Volume per atom and density of crystals of space group Pmn2_1

Here we compare 14 crystals of space group Pmn2_1. For each one the table gives the volume per atom and density. The values come from PBE+D3(BJ) calculations in CP2K 2026.2.

\begin{tabular}{lrr}
\hline
crystal & volume per atom (Å³) & density (g/cm³) \\
\hline
Bi2S2ICl & 27.8 & 6.416 \\
SnO & 18.9 & 5.933 \\
GaAgTe2 & 31.0 & 5.805 \\
CuAgAs2Se2 & 23.4 & 5.676 \\
In2PN & 20.3 & 5.613 \\
Cd2SeS & 27.2 & 5.118 \\
In2AsP & 27.3 & 5.108 \\
CuAgAs2S2 & 21.1 & 5.062 \\
Zn2SeS & 21.1 & 4.760 \\
Cu3AsS4 & 18.1 & 4.520 \\
Si2GeC & 15.5 & 3.771 \\
AlHO2 & 7.1 & 3.520 \\
BaCaH4 & 14.9 & 3.361 \\
SrCaH4 & 13.0 & 2.797 \\
\hline
\end{tabular}

Bi2S2ICl has the highest density in the table, at 6.416 g/cm³. SrCaH4 has the lowest, at 2.797 g/cm³. The table shows a trend. The density is usually higher in crystals whose volume per atom is larger. An exception is In2AsP against SnO: In2AsP has the larger volume per atom of the two (27.3 Å³ against 18.9 Å³), yet its density of 5.108 g/cm³ is lower than that of SnO (5.933 g/cm³). Density is the mean atomic mass divided by the volume per atom. With mass in u and volume in Å³, we multiply by 1.6605 to get g/cm³. The mean density is 3.226 g/cm³ for the 3 crystals that contain hydrogen and 5.253 g/cm³ for all others.